**Comparison of crystals that contain zirconium by volume per atom and formation energy**

We calculated the volume per atom and formation energy of 12 crystals that contain zirconium with PBEsol in SIESTA and list the results below.

```
crystal	volume per atom (Å³)	formation energy (eV/atom)
ZrAu4S4 (I-42m)	22.058	-0.273
ZrS (wurtzite)	20.945	-1.269
Zr3HfS8 (Cmmm)	19.549	-1.456
ZrS (P4/nmm)	17.437	-1.714
Zr2HfTiSi8 (Cm)	15.678	-0.713
ZrV2Si2 (I4/mmm)	15.015	-0.673
Zr4Ni4Si3Ge (Pm)	14.800	-0.962
Ba2ZrHfO6 (Fm-3m)	14.546	-3.548
Ba2SrZr2SnO9 (Cmmm)	14.308	-3.205
ZrMn2SnO6 (R3)	11.986	-2.084
ZrHf5N6 (C2/m)	11.510	-2.165
Zr2HfSiO8 (I-42m)	10.560	-3.439
```

The volume per atom ranges from 10.560 Å³ for Zr2HfSiO8 to 22.058 Å³ for ZrAu4S4. Crystals with a higher formation energy tend to have a larger volume per atom as well. The trend does not hold for ZrV2Si2 relative to ZrS (wurtzite). The formation energy is higher for ZrV2Si2 (-0.673 eV/atom) than for ZrS (wurtzite) (-1.269 eV/atom), while the volume per atom is smaller for ZrV2Si2 (15.015 Å³) than for ZrS (wurtzite) (20.945 Å³). Splitting the table into the 4 crystals that contain sulfur and the rest gives a mean volume per atom of 19.997 Å³ for the first group and 13.550 Å³ for the second.